The values in the table are the mean nearest-neighbour distance, density of states near the Fermi level and work function of 12 films that contain yttrium, each calculated with PBEsol in GPAW 26.7.0.

```
crystal         crystal structure                   film  mean nearest-neighbour distance (Å)  DOS within 0.2 eV of the Fermi level (states/eV per atom)  work function (eV)
YB12(001)                   Fm-3m                  7.5 Å                               1.7495                                                       0.31                5.26
Y2Al3As2(001)                C2/m                  7.0 Å                               2.7455                                                       0.35                3.53
YSi2(11-20)                P6/mmm                 10.2 Å                               2.5596                                                       0.38                3.85
YAl3(0001)               P6_3/mmc                  4.6 Å                               2.7521                                                       0.39                3.67
YS(001)                 rock salt                 21.8 Å                               2.6860                                                       0.41                2.47
YNi2B2C(100)               I4/mmm                  5.3 Å                               1.8206                                                       0.51                4.16
YVAl6(100)                   I4mm                 10.0 Å                               2.7056                                                       0.54                4.12
YAl(110)                CsCl type                 10.1 Å                               3.0652                                                       0.59                3.33
YCu(110)                        –  7 Å, Y at the surface                               2.8745                                                       0.88                3.25
YMnSi(100)                 P4/nmm                  7.7 Å                               2.4840                                                       0.96                3.47
Cs5K2Y7(10-10)                  –  8 Å, K at the surface                               3.4918                                                       1.67                2.41
LaY2(11-20)                 P-6m2                  7.2 Å                               3.4292                                                       1.73                2.94
```

Broadly, the crystals with the larger mean nearest-neighbour distances were those with the smaller work functions. Not every pair followed this tendency. YAl3(0001) had the larger mean nearest-neighbour distance (2.7521 Å against 2.6860 Å for YS(001)), yet its work function was larger: 3.67 eV against 2.47 eV. YVAl6(100) and YMnSi(100) likewise went against the trend. With 2.7056 Å, YVAl6(100) had a larger mean nearest-neighbour distance than YMnSi(100) with 2.4840 Å, while the work function of YVAl6(100), 4.12 eV, was larger than that of YMnSi(100), 3.47 eV. No crystal in the table exceeded the mean nearest-neighbour distance of Cs5K2Y7(10-10), which came to 3.4918 Å, and none fell below the 1.7495 Å of YB12(001). Similar mean nearest-neighbour distances did not mean similar work functions: YS(001) and YVAl6(100) had 2.6860 Å and 2.7056 Å, but 2.47 eV and 4.12 eV.